Maximum atomic spin moments across a set of crystals that contain vanadium

Using PBE in GPAW 26.7.0, maximum atomic spin moments were calculated for 15 crystals that contain vanadium, and the table gives the results. The crystal structures were relaxed beforehand with another method, PBEsol. Mean atomic masses are taken from the formula and are not results of the calculations.

```
crystal     structure  max. spin moment of an atom (μB)  mean atomic mass (u)
VFeN2           P-4m2                               0.3                    34
V3Ga            Pm-3n                               0.0                    56
VCo4Si         Pmc2_1                               0.5                    52
VSi5SnC5           Cm                               0.4                    31
VMnB             Fmmm                               0.3                    39
LiVF4          I4_1md                               1.8                    22
V2Se5            Cmmm                               0.7                    71
V3Mn3Sn2        P-6m2                               1.5                    69
HfVO4            Cmmm                               1.0                    49
VPtTe4           P2/m                               1.5                   126
Li2VSe2         P-4m2                               2.4                    45
ZrHfVO6          P3m1                               1.0                    46
HfVO4            P2_1                               1.0                    49
NbV2WO8          Imm2                               1.7                    42
TaV2Mn3Sn2       Amm2                               1.7                    86
```

The maximum atomic spin moment is largest for Li2VSe2 (2.4 μB) and smallest for V3Ga (0.0 μB). The mean atomic mass does not follow the maximum atomic spin moment in any clear way across these crystals.